# Crystals of space group F-43m that contain palladium: Fermi velocity and lattice parameter a

The table holds the Fermi velocity and lattice parameter a of 14 crystals of space group F-43m that contain palladium. All values are my own calculations with PBE, run in CP2K. Whether all of these crystals can be made is not something these calculations show. Some of them have only been proposed on paper.

```
crystal,mean Fermi velocity (×10⁵ m/s),a (Å)
InAuPdBi,5.10,7.079
InAuPdSn,7.55,6.942
LiMgPdSb,5.79,6.587
TiInAgPd,3.00,6.560
AgPd2Sn,8.60,6.559
LiMgPdSn,9.53,6.553
LiMgCdPd,9.42,6.527
CuPdPtSn,8.17,6.390
TiGaAgPd,3.03,6.358
TiAlAgPd,2.38,6.353
TiAgPdSi,2.50,6.293
ZnNiAuPd,4.63,6.140
Li2GaPd,8.46,6.120
Li2AlPd,8.40,6.115
```

As far as I can tell, the lattice parameter a and the Fermi velocity vary independently in this table. Along TiAlAgPd 2.38 ×10⁵ m/s, TiGaAgPd 3.03 ×10⁵ m/s, TiInAgPd 3.00 ×10⁵ m/s I see no steady trend in the Fermi velocity. The 4 crystals that contain titanium have a mean Fermi velocity of 2.73 ×10⁵ m/s, the others one of 7.56 ×10⁵ m/s.